Calculated band gaps of crystals that contain potassium

Calculations with TPSS in Quantum ESPRESSO 7.5 supplied the band gaps shown below for 12 crystals that contain potassium. All structures used here had first been relaxed with r2SCAN. Unlike the other columns, the mean atomic mass comes from the formula rather than from the calculations.

```
crystal,mean atomic mass (u),band gap (eV)
K2PtSi2 (P-3m1),66,0.00
K2Sr8Si3S5 (Fmm2),57,0.00
K3P (P6_3/mmc),37,0.35
K2NiCl4 (P4/mmm),40,0.49
KIrS2 (P-3m1),74,1.44
K2S3 (Cmc2_1),35,1.54
CsKNb2O6 (P4/mmm),45,1.54
KS (P-62m),36,1.77
Cs5KS6 (Amm2),75,1.92
K2TaNbO6 (Fm-3m),45,1.96
KAgBr2 (P-3m1),77,2.51
KLaSiS4 (P2_1/m),48,2.81
```

The band gap and the mean atomic mass show no clear relation in this table.

These calculations say nothing about whether each crystal can be prepared, and some of them exist only on paper.